I calculated the defect formation energy and maximum gap near the Fermi level for 11 copper interstitials with PBE, using Quantum ESPRESSO, and list the results below.

| crystal | crystal structure | defect | defect formation energy (eV) | max. gap near the Fermi level (eV) |
|---|---|---|---|---|
| Si2Ge | Imm2 | Cu interstitial, cell of 31 atoms | 1.5 | 0.30 |
| AlInP2 | P-4m2 | Cu interstitial, cell of 33 atoms | 1.8 | 1.13 |
| Li2Se | Immm | Cu interstitial, +0.5% biaxial strain in the (110) plane, cell of 25 atoms | 2.4 | 0.71 |
| ZnO | wurtzite | Cu interstitial, cell of 37 atoms | 3.3 | 0.72 |
| GaAlN2 | Cm | Cu interstitial, cell of 37 atoms | 6.3 | 2.28 |
| MgZnO2 | P3m1 | Cu interstitial, cell of 37 atoms | 3.9 | 1.29 |
| ZnIn2O4 | spinel | Cu interstitial, cell of 29 atoms | 2.6 | 0.30 |
| Ge3N4 | I-43d | Cu interstitial, cell of 29 atoms | 5.5 | 1.79 |
| AlGa2As3 | I-4m2 | Cu interstitial, +1% biaxial strain in the (001) plane, cell of 31 atoms | 1.7 | 0.30 |
| Zr3N4 | Fd-3m | Cu interstitial, cell of 29 atoms | 2.5 | 0.56 |
| K2NaNb3O9 | P3m1 | Cu interstitial, cell of 31 atoms | 3.0 | 0.75 |

On the whole, the maximum gap near the Fermi level rises with the defect formation energy, though not for every pair. The Cu interstitial in ZnIn2O4 and the Cu interstitial in AlInP2 go against this: the Cu interstitial in ZnIn2O4 has the higher defect formation energy of the two (2.6 eV against 1.8 eV), yet its maximum gap near the Fermi level is smaller (0.30 eV against 1.13 eV).

All defects here are neutral. Their energies refer to atoms exchanged with the pure elements.